Results for crystals that contain oxygen: band gaps

The following table holds results for 13 crystals that contain oxygen, namely their band gaps. These were computed with PBE in VASP 6.6.1. Before these calculations, the structures had been relaxed with a different method, PBEsol. No calculation is involved in the mean atomic mass, which is obtained from the formula.

```
crystal,structure,band gap (eV),mean atomic mass (u)
BaTaO3,cubic perovskite,0.00,73.3
Ca2ZrPbO6,Fm-3m,3.03,47.5
Zr3TiO8,I-42m,3.40,37.5
BaIn2Si2O8,P-3,3.20,42.4
ReW3O12,Pmm2,0.00,58.1
AlGa2InO6,R3,2.73,37.7
TiWO4,Cmmm,0.00,49.3
BaZrGe2O7,Imma,2.26,44.2
HfTa3O8,Cmmm,0.00,70.8
HfSi2O6,C222,5.01,36.7
SrSeO3,P2_1/m,3.69,42.9
Na4SnO4,P-1,2.20,30.5
Sr2CdTeO6,C2/m,1.94,51.1
```

In this table, a larger band gap mostly goes along with a lower mean atomic mass. Na4SnO4 and SrSeO3 are one counterexample. The band gap of SrSeO3 (3.69 eV) is larger than that of Na4SnO4 (2.20 eV), but the mean atomic mass of SrSeO3 (42.9 u) is higher than that of Na4SnO4 (30.5 u).